### Values of density and lattice parameter a for crystals of space group P4/mmm that contain sulfur

This table contains calculated density and lattice parameter a for 10 crystals of space group P4/mmm that contain sulfur. Method: PBEsol. Code: GPAW.

\begin{tabular}{lrr}
\hline
crystal & density (g/cm³) & a (Å) \\
\hline
RbLaZr2S6 & 4.129 & 4.9427 \\
KLaSn2S6 & 4.131 & 4.8900 \\
Hf2W2PbS6 & 8.815 & 4.7943 \\
SrCaW2S6 & 5.513 & 4.7009 \\
LaGa2BiS6 & 5.479 & 4.6886 \\
Sn2Pb2TeSe2S & 7.202 & 4.3027 \\
Pb6TeSe2S3 & 8.055 & 4.2929 \\
BaSnSO2 & 5.996 & 4.2247 \\
NaSbS2 & 4.147 & 3.9493 \\
MgSnS2 & 4.127 & 3.8945 \\
\hline
\end{tabular}

The data show no systematic dependence of lattice parameter a on density.